**The surface energy and mean nearest-neighbour distance of films with (001) faces that contain silicon**

The surface energy and mean nearest-neighbour distance of 8 films with (001) faces that contain silicon are shown below. They were computed with UPET 0.3.1 at the PET-OMat-S level.

| crystal | crystal structure | film | surface energy (J/m²) | mean nearest-neighbour distance (Å) |
|---|---|---|---|---|
| WSiGe(001) | Cmcm | 9.2 Å | 1.671 | 2.58 |
| WSi2(001) | I4/mmm | 7.8 Å | 2.271 | 2.56 |
| Nb2MoSi6(001) | C222 | 13.1 Å | 1.828 | 2.56 |
| LaMnSi2(001) | Cmcm | 10.0 Å | 1.280 | 2.55 |
| W2MoSi4Ge2(001) | C2 | 13.4 Å | 1.218 | 2.52 |
| TiSi2(001) | Cmcm | 8.9 Å | 1.648 | 2.48 |
| Ni2RuSi6(001) | Immm | 11.7 Å | 1.448 | 2.35 |
| FeSi(001) | P2_13 | 8.8 Å | 2.220 | 2.30 |

Knowing the surface energy of a crystal in this table says little about its mean nearest-neighbour distance. The lowest surface energy is found for W2MoSi4Ge2(001), with 1.218 J/m². The highest is found for WSi2(001), with 2.271 J/m².